### Calculated maximum atomic spin moment and Fermi velocity of crystals of space group R-3m that contain sulfur

The following table summarises the maximum atomic spin moment and Fermi velocity of 6 crystals of space group R-3m that contain sulfur, each calculated with LDA as implemented in FLEUR. Before these calculations, the structures were relaxed with a different method, PBE.

| crystal | max. spin moment of an atom (μB) | mean Fermi velocity (×10⁵ m/s) |
|---|---|---|
| MnCuS2 | 3.7 | 4.2 |
| NaVS2 | 1.8 | 0.8 |
| DyAgS2 | 4.7 | 0.2 |
| NaDyS2 | 4.8 | 0.2 |
| KDyS2 | 4.8 | 0.2 |
| LiDyS2 | 4.8 | 0.2 |

In most cases, a higher Fermi velocity goes together with a smaller maximum atomic spin moment. MnCuS2 is an exception to this trend: its Fermi velocity is higher than that of NaVS2 (4.2 ×10⁵ m/s against 0.8 ×10⁵ m/s), yet its maximum atomic spin moment is larger (3.7 μB against 1.8 μB).